For 10 films that contain fluorine, the mean nearest-neighbour distance and band gap were calculated with PBEsol using GPAW and are given below.

| crystal | crystal structure | film | mean nearest-neighbour distance (Å) | band gap (eV) |
|---|---|---|---|---|
| PtF4(100) | Fdd2 | 7.0 Å | 1.8768 | 0.000 |
| FeNiF4(010) | Cmmm | 10.1 Å | 2.0093 | 0.000 |
| CoF2(001) | rutile | 6.4 Å | 1.9187 | 0.000 |
| NaMoF6(001) | Fm-3m | 12.5 Å | 1.9263 | 0.000 |
| MgFeF4(010) | Cmmm | 13.7 Å | 1.9807 | 0.000 |
| Si3GeF(010) | – | 13 Å, H-capped, F at the surface | 2.0890 | 0.370 |
| ZnF2(110) | rutile | 10.0 Å | 1.9866 | 2.982 |
| CsBiF6(11-20) | – | 8 Å, F at the surface | 2.1398 | 3.444 |
| PbF2(111) | fluorite | 6.8 Å | 2.4013 | 4.369 |
| Cs2SiF6(110) | Fm-3m | 9.4 Å | 2.0163 | 6.508 |

Crystals with a larger mean nearest-neighbour distance tend to have a larger band gap as well. The tendency is not followed by CsBiF6(11-20) and Cs2SiF6(110). Although the mean nearest-neighbour distance of CsBiF6(11-20) is larger (2.1398 Å against 2.0163 Å), its band gap is smaller than that of Cs2SiF6(110) (3.444 eV against 6.508 eV). FeNiF4(010) and Cs2SiF6(110) have nearly the same mean nearest-neighbour distance (2.0093 Å and 2.0163 Å), but clearly different values of band gap (0.000 eV and 6.508 eV).